Using GPAW at the LDA level, the Fermi velocity and lattice parameter b were computed for 6 crystals of space group Cmmm that contain silver, and the table below reports them. Unlike the other columns, the mean atomic mass comes from the formula of each crystal rather than from the calculations.

```
crystal	mean Fermi velocity (×10⁵ m/s)	mean atomic mass (u)	b (Å)
LiAg3	10.473	83	7.817
Cu3Ag	10.026	75	7.233
Ag3Pt	8.059	130	7.805
Ag3Pd	8.821	108	7.806
Ag3Au	12.069	130	8.025
AgAuSb2	12.231	137	5.630
```

No clear connection between the mean atomic mass and the lattice parameter b can be seen in these results.